Using VASP with LAK, the band gaps were calculated for 10 crystals of space group I4/mcm, and the results are collected in the table below. For the relaxation of the crystal structures, r2SCAN was used, a different method from the one behind these values. The mean atomic mass does not come from the calculations, since it is fixed by the chemical formula.

| crystal | band gap (eV) | mean atomic mass (u) |
|---|---|---|
| TlAgI2 | 2.04 | 141.51 |
| AgAuI2 | 0.00 | 139.66 |
| TlS | 1.06 | 118.22 |
| Mo5SiB2 | 0.00 | 66.18 |
| SrHfO3 | 4.89 | 62.82 |
| SrZrO3 | 4.37 | 45.37 |
| Mn5SiB2 | 0.00 | 40.55 |
| Cr5SiB2 | 0.00 | 38.71 |
| SrTiO3 | 2.51 | 36.70 |
| KN3 | 0.00 | 20.28 |

In this table, there is no clear relation between the mean atomic mass and the band gap. Taking only the 3 crystals that contain oxygen, the mean band gap comes out as 3.92 eV, compared with 0.44 eV for the remaining ones. TlAgI2 and AgAuI2 have nearly the same mean atomic mass (141.51 u and 139.66 u), but their band gap is clearly different, 2.04 eV for TlAgI2 and 0.00 eV for AgAuI2. The series SrTiO3 2.51 eV, SrZrO3 4.37 eV, SrHfO3 4.89 eV changes only one element, which moves down a group of the periodic table. The band gap increases at each step.